A table of density and volume per atom for crystals of three elements

This table gives calculated density and volume per atom for 12 crystals of three elements. The calculations used PET-OMat-S and were run in UPET.

\begin{tabular}{lrrr}
\hline
crystal & structure & density (g/cm³) & volume per atom (Å³) \\
\hline
Fe3OsC4 & R3 & 9.38 & 8.983 \\
ScGaN2 & P4/nmm & 5.50 & 10.769 \\
MgCuO2 & P3m1 & 4.42 & 11.269 \\
TiNi6Si4 & P-6m2 & 6.45 & 11.987 \\
Fe2NiPd & P4/mmm & 9.18 & 12.515 \\
VMnP2 & P-3m1 & 5.45 & 12.772 \\
In2WO6 & P4\_2/mnm & 7.30 & 12.881 \\
In2Ag9Au & Cmmm & 10.39 & 18.610 \\
Lu2CdPd2 & P4/mbm & 10.57 & 21.204 \\
Al2TeSe4 & I4/m & 4.13 & 28.564 \\
Ga3In5Te8 & C2 & 5.79 & 32.349 \\
NaBiTe2 & R-3m & 6.01 & 33.662 \\
\hline
\end{tabular}

NaBiTe2 has the largest volume per atom in the table, at 33.662 Å³. Fe3OsC4 has the smallest volume per atom, at 8.983 Å³. Sorting by volume per atom leaves the density scattered without a visible pattern. The density is set by the mean atomic mass and the volume per atom, as their ratio. If the mass is in u and the volume in Å³, multiplying by 1.6605 gives g/cm³. In the table, 3 crystals contain tellurium. Their mean volume per atom is 31.525 Å³, compared with 13.443 Å³ for the rest.